Minimum direct gap and lattice parameter a of crystals of space group P-3m1 that contain tellurium: calculated values

Listed below are 6 crystals of space group P-3m1 that contain tellurium with their minimum direct gap and lattice parameter a. These are calculated values, obtained with LDA in VASP 6.6.1.

```
crystal,minimum direct gap (eV),a (Å)
Al2TeSe,1.28,3.88
Ge3Te2Se,0.16,4.07
WTeSe,1.39,3.37
GeBi4Te7,0.26,4.33
Ge2As2Te5,0.24,4.08
Ga2TeSe,0.35,3.88
```

Of the crystals in the table, GeBi4Te7 has the largest lattice parameter a, at 4.33 Å, and WTeSe has the smallest lattice parameter a, at 3.37 Å. The minimum direct gap and the lattice parameter a tend to move in opposite directions: crystals with a larger minimum direct gap mostly show a smaller lattice parameter a. An exception can be seen in GeBi4Te7, whose minimum direct gap (0.26 eV) is larger than that of Ge3Te2Se (0.16 eV), while its lattice parameter a (4.33 Å) is larger than that of Ge3Te2Se (4.07 Å). Averaged over the 3 crystals that contain germanium, the lattice parameter a is 4.16 Å. For the remaining crystals it is 3.71 Å.